**Band gap, electron affinity and ionisation energy of films with (001) faces**

Listed below are the band gap, electron affinity and ionisation energy of 8 films with (001) faces, as calculated with LDA in GPAW. These calculations start from structures that had already been relaxed with r2SCAN.

| crystal | crystal structure | film | band gap (eV) | electron affinity (eV) | ionisation energy (eV) |
|---|---|---|---|---|---|
| Cs2Se(001) | Pnma | 10.7 Å | 1.5 | 1.5 | 3.0 |
| PbS(001) | rock salt | 14.8 Å | 0.7 | 3.9 | 4.6 |
| PbSe(001) | rock salt | 12.5 Å | 1.0 | 3.7 | 4.7 |
| GaAs(001) | Pa-3 | 7.1 Å | 1.3 | 4.1 | 5.4 |
| NaHS(001) | P2_1/m | 11.6 Å | 3.0 | 2.5 | 5.5 |
| AgCl(001) | rock salt | 10.9 Å | 0.8 | 5.0 | 5.9 |
| SiO2(001) | rutile | 4.0 Å | 2.1 | 5.1 | 7.2 |
| TiO2(001) | Pbcn | 4.9 Å | 2.4 | 4.9 | 7.2 |

A higher ionisation energy usually goes with a larger electron affinity in this table, with some exceptions. Not every pair follows this. NaHS(001) has a higher ionisation energy than PbS(001), 5.5 eV against 4.6 eV, yet its electron affinity is smaller: 2.5 eV against 3.9 eV. With ionisation energy values of 5.4 eV and 5.5 eV, GaAs(001) and NaHS(001) are almost alike in this respect. Their electron affinity, however, differs clearly, at 4.1 eV and 2.5 eV.